Density of states near the Fermi level, distance to the site's neighbours and change in volume per atom across a set of point defects in crystals that contain carbon

The workflow computed density of states near the Fermi level, distance to the site's neighbours and change in volume per atom for 12 point defects in crystals that contain carbon. It used PBEsol as the method and Quantum ESPRESSO 7.5 as the program. The results are collected in the following table.

| crystal | crystal structure | defect | DOS within 0.4 eV of the Fermi level (states/eV per atom) | mean distance to neighbours (Å) | change in volume (%) |
|---|---|---|---|---|---|
| Zr4CN3 | Pm-3m | 25% Pb | 0.3 | 2.35 | 7.57 |
| LiC6 | P6/mmm | 8.33% B | 0.1 | 1.50 | 4.63 |
| HfC | I4/mmm | 25% P, +1% biaxial strain in the (001) plane | 0.2 | 2.39 | 4.08 |
| Ti3CN2 | P2_1/m | 25% B | 0.3 | 2.17 | 2.94 |
| WSiC2 | P3m1 | 6.25% P | 0.3 | 2.25 | 2.83 |
| Hf4CN3 | Cmmm | 16.7% B | 0.2 | 2.29 | 2.45 |
| Nb4CN3 | Cmmm | 16.7% B | 0.4 | 2.23 | 1.45 |
| Si3C2 | R3m | 6.25% B | 0.2 | 1.64 | 1.06 |
| Zr2NbCN2 | Imm2 | 10% O | 0.4 | 2.34 | 0.17 |
| Zr3HfCN3 | P3m1 | 8.33% O | 0.3 | 2.43 | 0.06 |
| Ta3AlC2 | P6_3/mmc | 25% N | 0.3 | 2.20 | −0.44 |
| Hf2CN | R-3m | W-doped, cell of 28 atoms | 0.2 | 2.26 | −1.15 |

The density of states near the Fermi level does not follow the change in volume per atom in any clear way here. The change in volume per atom is largest for Zr4CN3 with 25% Pb (7.57 %) and smallest for W-doped Hf2CN (−1.15 %).